### Crystals of space group P3m1: calculated elastic constant C44 and mean nearest-neighbour distance

Table 1 gives calculated values of elastic constant C44 and mean nearest-neighbour distance for 20 crystals of space group P3m1. The calculations used PBE and were run in the unnamed code.

| crystal | C44 (GPa) | mean nearest-neighbour distance (Å) |
|---|---|---|
| Pb6TeSe5 | 10.1 | 3.0554 |
| TiAlAg | 27.0 | 2.8384 |
| In4SbAs3 | 18.8 | 2.7033 |
| In2SbP | 18.7 | 2.6614 |
| GaIn2Sb2P | 22.3 | 2.6487 |
| AlGa2Sb2As | 28.1 | 2.5862 |
| SiGe7 | 39.4 | 2.4614 |
| ZnHgSeS | 17.2 | 2.4485 |
| AlInP2 | 30.6 | 2.4324 |
| In2PN | 27.3 | 2.2954 |
| Ga2InAs2N | 29.2 | 2.2870 |
| KTlSnF6 | 3.1 | 2.2111 |
| TaW2MoN4 | 213.5 | 2.1763 |
| ScInN2 | 47.4 | 2.1286 |
| ZnCdO2 | 20.9 | 2.0438 |
| ScAl3In2N6 | 52.9 | 1.9874 |
| SiPbC2 | 71.3 | 1.9868 |
| Al3GaIn2N6 | 69.2 | 1.9489 |
| ZnSiN2 | 72.4 | 1.7908 |
| InB3N4 | 126.4 | 1.6091 |

Of the crystals listed, Pb6TeSe5 has the largest mean nearest-neighbour distance, at 3.0554 Å. The smallest mean nearest-neighbour distance belongs to InB3N4, at 1.6091 Å. Crystals with a higher elastic constant C44 tend to have a smaller mean nearest-neighbour distance. A counterexample is found in TiAlAg and KTlSnF6. With 27.0 GPa against 3.1 GPa, TiAlAg has the higher elastic constant C44. With 2.8384 Å against 2.2111 Å, its mean nearest-neighbour distance is still larger than that of KTlSnF6. Not every crystal considered here is known to be producible. Calculations of this type cannot decide that question, and some of the crystals exist only in theory.